### Volume per atom, density and band gap for crystals of space group P1: calculated values

For 9 crystals of space group P1, the volume per atom, density and band gap were calculated with r2SCAN, using the unnamed plane-wave code, and are collected in the following table.

| crystal | volume per atom (Å³) | density (g/cm³) | band gap (eV) |
|---|---|---|---|
| Zn2Cd4Te5S | 31.0 | 5.581 | 1.18 |
| Al3Ga2InAs6 | 23.7 | 4.586 | 1.53 |
| AlIn5SbAs3N2 | 23.3 | 5.784 | 0.00 |
| ScAlGa4In2S12 | 20.8 | 3.852 | 1.34 |
| HfZn3AlGa2 | 17.7 | 7.240 | 0.00 |
| Ta5NbCN2 | 13.4 | 14.235 | 0.00 |
| YGa9In2N12 | 12.5 | 6.146 | 1.71 |
| Li8SeS3O16 | 11.9 | 2.416 | 5.58 |
| LuYAl6O12 | 10.9 | 4.701 | 4.76 |

Where the band gap is larger, the density is mostly lower. An exception is seen with YGa9In2N12 and Zn2Cd4Te5S: YGa9In2N12 has the larger band gap (1.71 eV against 1.18 eV), yet its density (6.146 g/cm³) is higher than that of Zn2Cd4Te5S (5.581 g/cm³).

The density ranges from 2.416 g/cm³ for Li8SeS3O16 to 14.235 g/cm³ for Ta5NbCN2. A mean density of 8.722 g/cm³ is found for the 3 crystals that contain nitrogen, compared with 4.729 g/cm³ for the rest.

Some of the crystals here exist only on paper, and calculations of this kind cannot show whether all of them can be made.